# Computed mean nearest-neighbour distance and density for a set of crystals of space group P-4m2 that contain antimony

Listed in the table are the mean nearest-neighbour distance and density of 9 crystals of space group P-4m2 that contain antimony, computed with optB88-vdW using the CP2K 2026.2 code. The column with the mean atomic mass follows from the formula alone, not from the calculations.

```
crystal   mean nearest-neighbour distance (Å)  mean atomic mass (u)  density (g/cm³)
Tl6BiSb5                               2.9699                   170            6.968
In6BiSb5                               2.8973                   126            5.540
Ga2BiSb                                2.7410                   118            6.064
ZnSnSb2                                2.7418                   107            5.320
GaAlSb2                                2.6977                    85            4.660
Ga2SbAs                                2.5806                    84            5.112
Al6BiSb5                               2.7104                    82            4.400
GaBSb2                                 2.4530                    81            5.557
Al2SbAs                                2.5625                    63            3.881
```

If you sort the table by mean atomic mass, you will find that a higher mean atomic mass generally means a higher density. One exception is worth pointing out: GaAlSb2 has a higher mean atomic mass than GaBSb2 (85 u against 81 u), but its density is lower, 4.660 g/cm³ compared with 5.557 g/cm³. At first sight it may seem odd that GaAlSb2 is less dense than GaBSb2 even though its atoms are heavier. The explanation is that they take up more room, 30.31 Å³ per atom against 24.21 Å³, and density is the mean atomic mass divided by the volume per atom.